Films with (010) faces: calculated electron affinity and band gap

Using optB88-vdW as implemented in CP2K, we computed the electron affinity and band gap of 6 films with (010) faces. The table below summarizes these values. Before these calculations, the structures had been relaxed with PBE.

```
crystal         crystal structure    film  electron affinity (eV)  band gap (eV)
Pb6SeS5(010)                 C2/m  19.2 Å                   4.184          0.236
BaI2(010)                    Pnma   8.2 Å                   3.013          3.512
Sc5InN6(010)                 C2/m  14.5 Å                   3.380          0.559
InCuSeS(010)                   Cc  12.2 Å                   4.713          0.461
Ta2O5(010)                   Cmmm   6.6 Å                   3.963          1.925
Sc4AlInN6(010)               Pmmn   9.4 Å                   2.674          1.119
```

As a rule, though not without exceptions, a larger band gap goes along with a smaller electron affinity in this set. An exception is BaI2(010): its band gap is larger than that of Sc4AlInN6(010) (3.512 eV against 1.119 eV), yet its electron affinity is larger (3.013 eV against 2.674 eV). Of all the entries, InCuSeS(010) reaches the largest electron affinity, 4.713 eV, whereas Sc4AlInN6(010) shows the smallest, 2.674 eV.